## Crystals of space group Pm, calculated mean nearest-neighbour distance and density

The table lists the mean nearest-neighbour distance and density of 16 crystals of space group Pm, calculated with r2SCAN in VASP 6.6.1. Unlike the other columns, the mean atomic mass follows directly from the formula. Some of these crystals exist only on paper, and calculations of this type do not tell whether all of them can be made.

```
crystal,mean atomic mass (u),mean nearest-neighbour distance (Å),density (g/cm³)
Pb8Te3SeS4,140.5,3.057,7.8
AlGaB2N4,21.8,1.646,4.3
Al2Ga2PN3,33.3,1.967,4.3
AlCu2Ag,65.5,2.582,7.9
Bi2SbAs5Te6,120.0,2.770,6.6
Sc2TaNbRu4Si4,73.4,2.524,8.0
ZnCd3SeS3,72.2,2.455,4.9
TiTaV2O8,38.2,1.918,6.0
Ni3PdSi3Ge,54.9,2.308,7.0
Ti5Pt3Si8,65.6,2.477,7.4
Ni3Pt5Si6Ge2,91.6,2.365,10.7
Si5Ge11,58.7,2.403,4.5
Ti2PdPtSi4,63.7,2.435,7.2
Co6Pd2Si7Ge,52.2,2.283,7.0
ScAlGa2N4,33.4,1.932,4.7
HfTiN,80.1,2.136,9.6
```

The mean atomic mass and the density generally rise together across the table. The tendency does not hold for Bi2SbAs5Te6 and AlCu2Ag. The mean atomic mass of Bi2SbAs5Te6 is higher, 120.0 u against 65.5 u, but its density, 6.6 g/cm³, is lower than that of AlCu2Ag, 7.9 g/cm³. Bi2SbAs5Te6 is less dense than AlCu2Ag because its atoms occupy more room (30.2 Å³ against 13.8 Å³). This outweighs its heavier atoms. Sc2TaNbRu4Si4 and ZnCd3SeS3 match closely in mean atomic mass (73.4 u, 72.2 u) but not in density (8.0 g/cm³, 4.9 g/cm³).